Calculations with PBEsol in VASP gave lattice parameter a, net spin moment per atom and formation energy for 9 crystals with the spinel structure that contain oxygen, as tabulated below.

```
crystal	a (Å)	net moment per atom (μB)	formation energy (eV/atom)
FeCo2O4	8.028	0.571	-1.166
Fe2CuO4	8.054	0.429	-1.182
Co2SiO4	8.057	0.857	-1.614
AlNi2O4	8.067	0.429	-1.558
Cu2SiO4	8.103	0.286	-1.413
ZnNi2O4	8.159	0.285	-1.059
Co2GeO4	8.241	0.857	-1.171
VCr2O4	8.351	1.238	-1.869
TiFe2O4	8.402	1.143	-1.896
```

Net spin moment per atom and formation energy tend to move in opposite directions: where net spin moment per atom is larger, formation energy is usually lower. FeCo2O4 and Cu2SiO4 run against this tendency. FeCo2O4 has the larger net spin moment per atom, 0.571 μB against 0.286 μB, yet its formation energy is higher: -1.166 eV/atom against -1.413 eV/atom.